# Band gap, elastic constant C44, transverse speed of sound and longitudinal speed of sound across crystals that contain potassium

The table below lists the band gap, elastic constant C44, transverse speed of sound and longitudinal speed of sound of 9 crystals that contain potassium, all calculated with r2SCAN+rVV10 in VASP.

| crystal | band gap (eV) | C44 (GPa) | transverse speed of sound (km/s) | longitudinal speed of sound (km/s) |
|---|---|---|---|---|
| KNiF3 | 2.4 | 37 | 3.369 | 6.2 |
| KCdF3 | 3.7 | 14 | 2.436 | 5.0 |
| KMgF3 | 8.4 | 53 | 4.127 | 7.0 |
| KNbO3 | 1.9 | 102 | 5.202 | 8.9 |
| KCdCl3 | 2.6 | 11 | 2.231 | 4.4 |
| KTaO3 | 2.6 | 108 | 4.412 | 7.5 |
| KTaS3 | 0.0 | 38 | 3.256 | 5.8 |
| KCoF3 | 0.0 | 35 | 2.470 | 5.7 |
| KTaSe3 | 0.0 | 28 | 2.518 | 4.6 |

Crystals with a higher elastic constant C44 mostly have a higher transverse speed of sound as well, though not in every case. This does not hold for KTaO3 and KNbO3, though: the elastic constant C44 of KTaO3 is higher (108 GPa compared with 102 GPa), yet its transverse speed of sound is lower than that of KNbO3 (4.412 km/s compared with 5.202 km/s).

Down one group: KTaO3 108 GPa, KTaS3 38 GPa, KTaSe3 28 GPa. The elastic constant C44 decreases at each step. KTaO3 has the highest elastic constant C44 in the table at 108 GPa, and KCdCl3 the lowest at 11 GPa.